### Calculated volume per atom and net spin moment per atom for crystals of space group Cmmm

The rows hold 15 crystals of space group Cmmm. Their volume per atom and net spin moment per atom are calculated values, obtained with r2SCAN in the unnamed plane-wave code.

```
crystal       volume per atom (Å³)  net moment per atom (μB)
Mn3Cd2Re3Ge4                17.680                     0.862
Al6CoIr5                    13.158                     0.062
LuMoO4                      12.521                     0.167
Zr2VWO8                     12.043                     0.250
Hf2VWO8                     11.875                     0.250
FeNiF4                      11.524                     0.336
Fe5Co3Ni2                   11.456                     2.223
Fe6Co5Ni                    11.445                     2.337
NbRuO4                      11.271                     0.197
HfVO4                       11.174                     0.167
HfTi2MoO8                   11.170                     0.167
Ti2VWO8                     10.659                     0.250
TiRuO4                      10.581                     0.331
TiNbMn2O8                   10.389                     0.583
TiNbCr2O8                   10.361                     0.417
```

The net spin moment per atom of Fe6Co5Ni is the largest here, at 2.337 μB. That of Al6CoIr5 is the smallest, at 0.062 μB. Across these rows, net spin moment per atom and volume per atom vary without a clear pattern. Averaged over the 3 crystals that contain iron, the net spin moment per atom is 1.632 μB. Over all other crystals it is 0.309 μB.